# Computed volume per atom and band gap for crystals of space group I4/mmm that contain selenium

We calculate the volume per atom and band gap of 8 crystals of space group I4/mmm that contain selenium with PBE, using VASP 6.6.1, and collect the values in the table below. PBE tends to underestimate band gaps relative to measurement.

| crystal | volume per atom (Å³) | band gap (eV) |
|---|---|---|
| Zr2HfSe6 | 23.8 | 0.000 |
| SrLi2Ta2Se7 | 23.8 | 0.000 |
| AgTeSe2 | 24.0 | 0.000 |
| ZnPb3Se2S2 | 26.3 | 0.290 |
| Eu2ZnSe3 | 26.7 | 0.000 |
| Mg2Pb3Se5 | 26.9 | 0.723 |
| NaAgSe | 32.5 | 1.495 |
| Pb5Te4Se | 34.4 | 0.592 |

A larger band gap tends to go with a larger volume per atom in this table. Counter to this tendency, the volume per atom of ZnPb3Se2S2 (26.3 Å³) is smaller than that of Eu2ZnSe3 (26.7 Å³), even though the band gap of ZnPb3Se2S2 is larger (0.290 eV vs 0.000 eV).